For 7 crystals that contain gadolinium, we calculated the maximum atomic spin moment and volume per atom. The calculations used PBE+U and were carried out in VASP.

```
crystal	structure	max. spin moment of an atom (μB)	volume per atom (Å³)
Sr2GdRuO6	P2_1/c	6.84	14.28
Gd3WCl3O6	P6_3/m	6.84	15.20
Ca2GdAu14Sb	P3m1	6.92	20.60
Gd2Al7Ga3	P6_322	6.96	19.01
GdMnGe2	Immm	6.96	18.71
GdCo2Pb9	P6/mmm	7.16	28.51
LiGd4Mg3Cd4	Amm2	7.17	24.98
```

There is a clear tendency here. The maximum atomic spin moment is usually larger when the volume per atom is larger. Ca2GdAu14Sb and GdMnGe2 go against this tendency. Ca2GdAu14Sb has the larger volume per atom, 20.60 Å³ against 18.71 Å³. Yet its maximum atomic spin moment is smaller, 6.92 μB against 6.96 μB.